For this report I calculated the formation energy and mean nearest-neighbour distance of 10 crystals of space group I4/mmm that contain antimony with PET-OMat-S, using UPET, and the results are collected in the table.

| crystal | formation energy (eV/atom) | mean nearest-neighbour distance (Å) |
|---|---|---|
| BaMnSb2 | -0.4605 | 3.05 |
| Ni4Sn2BiSb | 0.1029 | 2.61 |
| BaHfSb2 | -0.6017 | 3.16 |
| La2Sb | -0.9042 | 3.32 |
| InCu4Sn2Sb | 0.1951 | 2.71 |
| InAu4Sn2Sb | -0.1251 | 2.87 |
| BaCdSb2 | -0.5985 | 3.20 |
| InAg4Sn2Sb | 0.1608 | 2.91 |
| Ti2Sb | -0.4731 | 2.79 |
| YPt2Sb2 | -0.5705 | 2.81 |

As far as I can see, the formation energy tends to be lower where the mean nearest-neighbour distance is larger, with some exceptions. An example that breaks the pattern is InAg4Sn2Sb compared with Ti2Sb. Its mean nearest-neighbour distance (2.91 Å) is larger than that of Ti2Sb (2.79 Å), and still its formation energy (0.1608 eV/atom) is higher than the -0.4731 eV/atom of Ti2Sb. The 4 crystals that contain tin have a mean formation energy of 0.0834 eV/atom, while the others have a mean of -0.6014 eV/atom. For InCu4Sn2Sb 0.1951 eV/atom, InAg4Sn2Sb 0.1608 eV/atom, InAu4Sn2Sb -0.1251 eV/atom, where only one element changes down a group, I found that the formation energy goes down with each step.